With PW91 in GPAW 26.7.0, the maximum gap near the Fermi level and maximum atomic spin moment were calculated for 9 point defects in crystals that contain germanium, and the table collects the results. The geometries come from an earlier relaxation with PBE.

| crystal | crystal structure | defect | max. gap near the Fermi level (eV) | max. spin moment of an atom (μB) |
|---|---|---|---|---|
| HfGeO4 | P6_3mc | Ga-doped, cell of 36 atoms | 4.37 | 0.1 |
| GeSnTeS | R3m | Al-doped, cell of 28 atoms | 0.35 | 0.1 |
| GeO2 | C2 | Sb-doped, cell of 24 atoms | 1.37 | 0.2 |
| SiGeO4 | C222_1 | 12.5% N | 2.67 | 0.3 |
| Si4GeSnN8 | Pm | Si vacancy (site 4 of 4), cell of 27 atoms | 1.36 | 0.4 |
| SiGe5N8 | Pm | Ge vacancy (site 1 of 5), cell of 27 atoms | 1.44 | 0.4 |
| SiGe2SnO8 | Cmm2 | Ge vacancy (site 1 of 2), cell of 23 atoms | 1.66 | 0.4 |
| Mg4SiGeO8 | P3m1 | 25% Ag | 2.26 | 0.4 |
| GeSn3O8 | Pmm2 | Sn vacancy (site 6 of 6), cell of 23 atoms | 0.50 | 0.5 |

Of the crystals listed, Ga-doped HfGeO4 has the largest maximum gap near the Fermi level, at 4.37 eV, and Al-doped GeSnTeS the smallest maximum gap near the Fermi level, at 0.35 eV. No evident pattern links the maximum atomic spin moment to the maximum gap near the Fermi level among these crystals. For the 4 crystals that contain tin, the maximum gap near the Fermi level averages 0.97 eV. The remaining crystals average 2.42 eV.